Density of states near the Fermi level and distance to the site's neighbours of point defects in crystals that contain germanium

This table gives calculated density of states near the Fermi level and distance to the site's neighbours for 7 point defects in crystals that contain germanium. All values come from r2SCAN calculations that we run in GPAW.

```
crystal,crystal structure,defect,DOS within 0.4 eV of the Fermi level (states/eV per atom),mean distance to neighbours (Å)
Ge,diamond,12.5% As,0.3,2.5256
Si2Ge3C,P3m1,"Ga-doped, cell of 24 atoms",0.1,2.3556
Fe3Ge,P6_3/mmc,16.7% Ni,0.5,2.5836
ZnGeH6,R-3,"Cu-doped, cell of 32 atoms",0.1,1.6460
Si3GeC2,Imm2,25% P,0.1,2.2779
GeSnSe4,–,"25% Sb, sheet",0.2,2.7083
Nb3Ge,Pm-3n,25% Ga,1.1,2.8944
```

The distance to the site's neighbours and the density of states near the Fermi level mostly rise together: a larger distance to the site's neighbours usually comes with a higher density of states near the Fermi level. The trend breaks for GeSnSe4 with 25% Sb and Ge with 12.5% As. Although the distance to the site's neighbours of GeSnSe4 with 25% Sb is larger (2.7083 Å, compared with 2.5256 Å for Ge with 12.5% As), the density of states near the Fermi level of GeSnSe4 with 25% Sb is lower (0.2 states/eV per atom, compared with 0.3 states/eV per atom).